**Crystals that contain oxygen: volume per atom, density and formation energy**

Below are the volume per atom, density and formation energy of 15 crystals that contain oxygen. They were calculated with SIESTA, using LDA. Unlike the other columns, the mean atomic mass was obtained from the formula alone.

| crystal | volume per atom (Å³) | mean atomic mass (u) | density (g/cm³) | formation energy (eV/atom) |
|---|---|---|---|---|
| LiFeNO4 (Pnma) | 8.67 | 20 | 3.9 | -1.230 |
| ZnSO4 (F-43m) | 19.22 | 27 | 2.3 | -1.557 |
| ZrO2 (fluorite) | 10.70 | 41 | 6.4 | -4.007 |
| CaSnO3 (Amm2) | 13.17 | 41 | 5.2 | -2.420 |
| Sr2TiRuO6 (P4/mmm) | 11.54 | 42 | 6.0 | -3.034 |
| CrW2MoO12 (P4) | 12.33 | 44 | 6.0 | -2.257 |
| VWO5 (Amm2) | 12.08 | 45 | 6.2 | -2.664 |
| MgGa2In2CdO8 (Cm) | 12.05 | 45 | 6.2 | -2.096 |
| ZrHfNb2O8 (I-4) | 10.37 | 49 | 7.8 | -3.390 |
| SnO2 (C2/m) | 14.01 | 50 | 6.0 | -1.768 |
| Ru3WO8 (P2/m) | 10.37 | 51 | 8.2 | -1.741 |
| HfIn2Cu2SnO8 (Imm2) | 12.42 | 56 | 7.5 | -1.833 |
| Ta3NbO8 (P2/m) | 11.41 | 64 | 9.3 | -3.039 |
| CsRbW4O12 (F-43m) | 14.84 | 64 | 7.1 | -2.647 |
| RuBiO3 (cubic perovskite) | 12.00 | 72 | 9.9 | -1.081 |

RuBiO3 had the highest density in the table (9.9 g/cm³), and ZnSO4 had the lowest density (2.3 g/cm³). As a tendency, the density was higher for crystals with a higher mean atomic mass. Against this tendency, the density of SnO2 (6.0 g/cm³) was lower than that of ZrO2 (6.4 g/cm³), even though its mean atomic mass was higher (50 u against 41 u). Although its atoms were heavier, SnO2 was the less dense of the two because they took up more room, with a volume per atom of 14.01 Å³ against 10.70 Å³ for ZrO2. Volumes from LDA are usually slightly smaller than measured ones, which makes the densities slightly too high.